## Computed elastic constant C33 and formation energy across crystals of space group I4/mmm

Listed below are the elastic constant C33 and formation energy of 12 crystals of space group I4/mmm. The numbers come from calculations with PET-OMat-S as the method and UPET 0.3.1 as the code.

| crystal | C33 (GPa) | formation energy (eV/atom) |
|---|---|---|
| Sc2AlN3 | 365.1 | −1.625 |
| CaCu2S2 | 135.7 | −0.846 |
| Nb2VCN2 | 422.1 | −0.801 |
| YScSn | 128.1 | −0.668 |
| CaMnSb2 | 40.2 | −0.382 |
| MgFe2B2 | 349.8 | −0.172 |
| Fe2NiPt | 167.2 | −0.162 |
| Fe2Ni | 310.0 | −0.017 |
| Ta3Nb2 | 227.1 | 0.003 |
| In4Cu3 | 83.7 | 0.045 |
| CoNi2Cu2 | 223.0 | 0.087 |
| NbW4C5 | 605.5 | 0.095 |

The elastic constant C33 spans from 40.2 GPa for CaMnSb2 to 605.5 GPa for NbW4C5. Between the formation energy and the elastic constant C33, no consistent trend can be seen here.